# Point defects in crystals that contain tellurium compared by distance to the site's neighbours and change in volume per atom

For 12 point defects in crystals that contain tellurium, distance to the site's neighbours and change in volume per atom were computed using r2SCAN+D3(BJ) in GPAW, and the results are collected below.

```
crystal,crystal structure,defect,mean distance to neighbours (Å),change in volume (%)
MoTeS,Cm,25% Bi,2.96,7.58
Hf4TeSe7,Pm,14.3% Bi,3.06,2.79
CuTe,Pmmn,25% Bi,2.78,-0.29
Li2GaPTe,P4/mmm,25% Si,2.41,-0.55
Ga2TeSe,P-6m2,"Sb-doped, cell of 32 atoms",2.60,-1.17
Te,P3_221,5.56% Sb,2.87,-1.21
Ga4Te3Se,P3m1,"Sb-doped, cell of 32 atoms",2.57,-1.40
Bi2TeSe2,R-3m,12.5% As,2.84,-1.94
SbTe,P-3m1,16.7% As,2.94,-3.09
BiSbTe3,P3m1,11.1% As,3.00,-5.28
ZnCdTe2,P3m1,25% As,2.52,-6.69
BiSbTe2Se,Pm,25% As,2.97,-7.64
```

Plotted against each other, change in volume per atom and distance to the site's neighbours show no clear pattern for these crystals. The 3 crystals that contain gallium have a mean distance to the site's neighbours of 2.53 Å. The others average 2.88 Å. The distance to the site's neighbours ranges from 2.41 Å for Li2GaPTe with 25% Si to 3.06 Å for Hf4TeSe7 with 14.3% Bi.